**Crystals that contain cobalt: maximum atomic spin moment, mean nearest-neighbour distance and formation energy**

The table lists the maximum atomic spin moment, mean nearest-neighbour distance and formation energy of 8 crystals that contain cobalt. All values were calculated with WC in SIESTA.

| crystal | max. spin moment of an atom (μB) | mean nearest-neighbour distance (Å) | formation energy (eV/atom) |
|---|---|---|---|
| CoRu3 (Imm2) | 0.41 | 2.5697 | 0.0910 |
| Li2HfCoP2 (P-4m2) | 0.72 | 2.5154 | -0.7216 |
| CoNi2Sn (F-43m) | 0.74 | 2.5342 | 0.0223 |
| Co7Si4 (P-6m2) | 0.81 | 2.2732 | -0.4083 |
| CoCuW6 (Pm-3) | 0.83 | 2.5120 | 0.2191 |
| Co2Ni3PdRu2 (Pmm2) | 1.48 | 2.5133 | 0.1958 |
| CoNiRu2 (P2/m) | 1.69 | 2.5057 | 0.3999 |
| BeCo3O4 (I-42m) | 2.42 | 1.7459 | -1.1937 |

BeCo3O4 has the largest maximum atomic spin moment in the table, at 2.42 μB. CoRu3 has the smallest, at 0.41 μB. Where the mean nearest-neighbour distance is larger, the maximum atomic spin moment is mostly smaller. Co2Ni3PdRu2 has a larger mean nearest-neighbour distance than Co7Si4, at 2.5133 Å against 2.2732 Å. Yet its maximum atomic spin moment is larger, at 1.48 μB against 0.81 μB. Li2HfCoP2 and CoNiRu2 are close in mean nearest-neighbour distance: 2.5154 Å and 2.5057 Å. In maximum atomic spin moment they are far apart: 0.72 μB and 1.69 μB.